## Crystals that contain palladium: formation energy and volume per atom

For 7 crystals that contain palladium, the table lists formation energy and volume per atom as calculated at the LDA level in VASP.

| crystal | structure | formation energy (eV/atom) | volume per atom (Å³) |
|---|---|---|---|
| NiPdSn | I4/mmm | -0.313 | 15.4 |
| PdPt2Si3 | P4mm | -0.644 | 14.1 |
| Pd2Si | P-62m | -0.759 | 13.6 |
| PdPtSi | I-4m2 | -0.725 | 14.9 |
| PdS | P4_2/mmc | -0.483 | 18.0 |
| Fe7Pd | Im-3m | 0.121 | 11.2 |
| NiPdSeO | R3m | -0.448 | 13.4 |

- I see no clear relation between volume per atom and formation energy in this table.
- The 3 crystals that contain silicon have a mean formation energy of -0.709 eV/atom, against -0.281 eV/atom for the others.
- The formation energy is highest for Fe7Pd and lowest for Pd2Si.